Calculated mean nearest-neighbour distance and surface energy for films with (001) faces that contain sulfur

The table lists 9 films with (001) faces that contain sulfur with their mean nearest-neighbour distance and surface energy. All values were calculated with PET-OMat-S in UPET.

```
crystal       crystal structure    film  mean nearest-neighbour distance (Å)  surface energy (J/m²)
BaMoS4(001)              I4_1/a  12.2 Å                               2.3647                    0.1
CuS2(001)                  Pa-3   5.7 Å                               2.1642                    0.1
PbS(001)              rock salt  14.7 Å                               2.8635                    0.2
NiS2(001)                  Pa-3   5.5 Å                               2.1738                    0.2
Na2S(001)                  Pnma  16.6 Å                               2.7548                    0.4
MgS(001)              rock salt  15.5 Å                               2.5784                    0.4
ZnS(001)               P4_2/mnm  15.2 Å                               2.3014                    0.4
NbPS(001)                  Immm   5.9 Å                               2.4687                    1.4
CoMo2S4(001)               C2/m  16.1 Å                               2.2809                    1.8
```

PbS(001) has the largest mean nearest-neighbour distance in the table, at 2.8635 Å. CuS2(001) has the smallest mean nearest-neighbour distance, at 2.1642 Å. Knowing the surface energy of a crystal here does not help to guess its mean nearest-neighbour distance.